Calculations with rev-vdW-DF2, performed in CP2K 2026.2, provide the densities of states near the Fermi level of the 19 crystals of three elements tabulated below. The crystal structures had been relaxed with r2SCAN beforehand. Unlike the other columns, the mean atomic mass is derived from the formula alone and not from the calculations.

```
crystal   structure  mean atomic mass (u)  DOS within 0.2 eV of the Fermi level (states/eV per atom)
K2WCl6        Fm-3m                  52.7                                                       1.12
Ti3Cu2Mo      P-3m1                  61.1                                                       1.11
ZrNbW          Imma                 122.7                                                       1.07
Ca6MgTl        R-3m                  58.6                                                       0.79
VWN2         Pmn2_1                  65.7                                                       0.70
VIrSi2       Pmc2_1                  74.8                                                       0.49
Ti3Al2Mo      P-3m1                  48.9                                                       0.47
HfTi4N5        I4/m                  44.0                                                       0.45
HfTi4N5        Immm                  44.0                                                       0.42
MgAlPt2        P2_1                 110.4                                                       0.40
ZrWN             Cm                  96.4                                                       0.34
TiTaAl6        Cmmm                  48.8                                                       0.29
BaRh2Ge2     I4/mmm                  97.7                                                       0.27
TaNb3B4       Pm-3m                  62.9                                                       0.22
Y3TiN4         Cmmm                  46.3                                                       0.20
ScAgGe        P-62m                  75.2                                                       0.19
PtIrGe2      Pmn2_1                 133.1                                                       0.15
Y3ZrN4         Cmmm                  51.7                                                       0.15
Al2CuIr        Cmme                  77.4                                                       0.08
```

Within this set, the density of states near the Fermi level shows no evident dependence on the mean atomic mass. A comparison of group means shows that the 4 crystals that contain tungsten average 0.81 states/eV per atom in density of states near the Fermi level, and the others 0.38 states/eV per atom.